**Table of density and volume per atom for crystals that contain indium**

This table contains 15 crystals that contain indium. Their density and volume per atom were computed with r2SCAN in GPAW 26.7.0. The mean atomic mass listed in the table is obtained from the formula alone.

| crystal | mean atomic mass (u) | density (g/cm³) | volume per atom (Å³) |
|---|---|---|---|
| InGe (zinc blende) | 93.72 | 5.41 | 28.76 |
| GaIn2As3 (P3m1) | 87.35 | 5.47 | 26.54 |
| Sc3In2N5 (C2/m) | 43.45 | 6.07 | 11.89 |
| GaInAs2 (Pmn2_1) | 83.60 | 5.45 | 25.49 |
| ZnInCdCuS4 (I-4) | 60.55 | 4.63 | 21.71 |
| InN (zinc blende) | 64.41 | 6.86 | 15.58 |
| LiInSe2 (I-42d) | 69.93 | 4.41 | 26.36 |
| In3AuAs2Se2 (P-4m2) | 106.15 | 6.27 | 28.09 |
| Y3InN4 (Cmmm) | 54.70 | 6.42 | 14.14 |
| CuInS2 (P3m1) | 60.62 | 4.72 | 21.35 |
| InTlS2 (R-3m) | 95.83 | 6.59 | 24.14 |
| AlIn3SbP3 (Amm2) | 73.27 | 4.60 | 26.43 |
| AlInCuAuTe4 (I-4) | 114.09 | 6.28 | 30.15 |
| Sc2In (P6_3/mmc) | 68.24 | 4.93 | 22.99 |
| Y3InN4 (C2/m) | 54.70 | 6.43 | 14.13 |

A higher mean atomic mass is in general accompanied by a larger volume per atom. One departure is seen for InTlS2, whose mean atomic mass of 95.83 u is higher than the 73.27 u of AlIn3SbP3, while its volume per atom of 24.14 Å³ is smaller than the 26.43 Å³ of AlIn3SbP3. The volume per atom ranges from 11.89 Å³ for Sc3In2N5 to 30.15 Å³ for AlInCuAuTe4. The mean volume per atom is 13.94 Å³ among the 4 crystals that contain nitrogen and 25.64 Å³ among the others.